### Formation energy, volume per atom and density across crystals that contain indium

The rows hold 21 crystals that contain indium. Their formation energy, volume per atom and density are calculated values, obtained with PW91 in SIESTA. The mean atomic masses need no calculation. The formulas fix them.

| crystal | formation energy (eV/atom) | volume per atom (Å³) | mean atomic mass (u) | density (g/cm³) |
|---|---|---|---|---|
| VInO4 (I4_1/a) | -2.03 | 11.47 | 38.3 | 5.54 |
| YAlIn2N4 (Cmmm) | -0.71 | 12.50 | 50.2 | 6.67 |
| ScInO3 (C2/m) | -2.54 | 13.12 | 41.6 | 5.26 |
| LiInO (P4/mmm) | -1.23 | 14.04 | 45.9 | 5.43 |
| InNi2 (P6_3/mmc) | 0.05 | 14.10 | 77.4 | 9.12 |
| InNiCu (P3m1) | 0.29 | 15.50 | 79.0 | 8.47 |
| AlIn2SbN4 (I-4) | -0.15 | 15.69 | 54.3 | 5.75 |
| InCuO (Cmme) | -0.49 | 18.03 | 64.8 | 5.97 |
| InAgO (Cmme) | -0.37 | 18.89 | 79.6 | 6.99 |
| Sc9In2SnB3 (P-3m1) | -0.52 | 20.37 | 52.4 | 4.27 |
| V3InO6 (R3) | -1.93 | 22.53 | 36.4 | 2.68 |
| Ga3In2P5 (R3m) | -0.32 | 23.42 | 59.4 | 4.21 |
| In7As2P3N2 (Imm2) | -0.08 | 24.25 | 76.8 | 5.26 |
| GaInAg2S4 (Ama2) | -0.43 | 24.31 | 66.1 | 4.51 |
| ZnIn2Se4 (Aem2) | -0.62 | 27.98 | 87.3 | 5.18 |
| In3SbAsP (Pm) | -0.17 | 30.95 | 95.4 | 5.12 |
| In7Sb4P3 (R3m) | -0.13 | 32.42 | 98.8 | 5.06 |
| AlGaInSb3 (P3m1) | -0.16 | 32.56 | 96.1 | 4.90 |
| GaInAg2Te4 (Ama2) | -0.20 | 34.18 | 113.8 | 5.53 |
| In5Sb4P (R3m) | -0.13 | 34.80 | 109.2 | 5.21 |
| In5Sb4As (R3m) | -0.15 | 35.47 | 113.6 | 5.32 |

Crystals with a higher mean atomic mass tend to have a larger volume per atom. InNi2 breaks the tendency. With 77.4 u, its mean atomic mass is higher than the 36.4 u of V3InO6. Its volume per atom of 14.10 Å³ is smaller than the 22.53 Å³ of V3InO6.